I calculated the formation energy and density of states near the Fermi level of 15 crystals of space group C2/m with PBEsol in VASP, and the table below lists the results.

| crystal | formation energy (eV/atom) | DOS within 0.2 eV of the Fermi level (states/eV per atom) |
|---|---|---|
| Nb5C2N3 | -1.0080 | 0.42 |
| SrHfRu4Si4 | -0.6737 | 0.49 |
| Pt6WMo2 | -0.3955 | 0.55 |
| InPt4Sb | -0.2515 | 0.40 |
| TaWC2 | -0.2455 | 0.34 |
| Ta2Co3RhRu2 | -0.2445 | 1.00 |
| Li2ScAg2 | -0.1553 | 0.46 |
| Au3BiSe4 | -0.0921 | 0.29 |
| NbW4 | -0.0551 | 0.40 |
| NbRe2Mo | -0.0402 | 0.74 |
| FeCoPt | -0.0402 | 0.95 |
| MnFeCo2Ni4 | -0.0314 | 1.06 |
| Cu3Au2 | -0.0253 | 0.27 |
| Co5Ir | 0.0520 | 1.37 |
| Hg2P3 | 0.0845 | 0.16 |

The density of states near the Fermi level ranges from 0.16 states/eV per atom for Hg2P3 to 1.37 states/eV per atom for Co5Ir. The density of states near the Fermi level and the formation energy appear unrelated here. The 4 crystals that contain cobalt have a mean density of states near the Fermi level of 1.09 states/eV per atom, the others one of 0.41 states/eV per atom.